Films that contain silicon: minimum direct gap and ionisation energy

The values in the table are computed ones: the minimum direct gap and ionisation energy of 8 films that contain silicon, from HSEsol runs in the unnamed code. Before these calculations, the structures had already been relaxed with PBE.

\begin{tabular}{lrrrr}
\hline
crystal & crystal structure & film & minimum direct gap (eV) & ionisation energy (eV) \\
\hline
SiO2(100) & – & 8 Å, O at the surface & 6.44 & 10.0 \\
TiSiO4(100) & Cmmm & 9.4 Å & 2.10 & 8.7 \\
SnSiO4(010) & – & 10 Å, O at the surface & 2.79 & 8.2 \\
SiC(10-10) & P6\_3mc & 8.0 Å, H-capped & 3.67 & 5.6 \\
Si3Ge4Sn2C(010) & Cm & 3.9 Å & 1.22 & 5.3 \\
Si2SO3(100) & – & 8 Å, S at the surface & 2.50 & 5.0 \\
Si2GeSn(11-20) & P3m1 & 10.3 Å, H-capped & 1.94 & 4.9 \\
Si3Sn(11-20) & R3m & 12.2 Å, H-capped & 1.41 & 4.9 \\
\hline
\end{tabular}

SiO2(100) has the largest minimum direct gap in the table, at 6.44 eV, and Si3Ge4Sn2C(010) has the smallest minimum direct gap, at 1.22 eV. If you compare two crystals from the table, the one with the higher ionisation energy usually also has the larger minimum direct gap. Compare TiSiO4(100) with SiC(10-10). Although TiSiO4(100) has a higher ionisation energy (8.7 eV versus 5.6 eV), its minimum direct gap is smaller (2.10 eV versus 3.67 eV). Of the crystals in the table, 4 contain tin. Their mean minimum direct gap is 1.84 eV, while the others have a mean of 3.68 eV.